Log entry: density of states near the Fermi level, mean nearest-neighbour distance and band gap of films with (100) faces that contain oxygen

Here are density of states near the Fermi level, mean nearest-neighbour distance and band gap for 6 films with (100) faces that contain oxygen. All values come from PBE calculations run in VASP.

```
crystal      crystal structure    film  DOS within 0.2 eV of the Fermi level (states/eV per atom)  mean nearest-neighbour distance (Å)  band gap (eV)
LiNiO2(100)               C2/m   7.2 Å                                                      0.360                               1.8571           0.00
MoSO(100)                 Cmmm  10.4 Å                                                      0.667                               2.0712           0.00
CrO2(100)             P4_2/mnm   6.7 Å                                                      0.428                               1.8388           0.00
TiNbO4(100)               Cmmm  10.0 Å                                                      0.450                               1.9316           0.00
VO2(100)              P4_2/mnm  11.5 Å                                                      0.456                               1.8587           0.00
K3PtO2(100)           P4_2/mnm  12.5 Å                                                      1.470                               2.2790           0.00
```

In most cases the crystal with the higher density of states near the Fermi level also has the larger mean nearest-neighbour distance. CrO2(100) and LiNiO2(100) don't fit this. The density of states near the Fermi level of CrO2(100) is higher (0.428 states/eV per atom vs. 0.360 states/eV per atom), but its mean nearest-neighbour distance of 1.8388 Å is smaller than the 1.8571 Å of LiNiO2(100). The mean nearest-neighbour distance runs from 1.8388 Å for CrO2(100) up to 2.2790 Å for K3PtO2(100).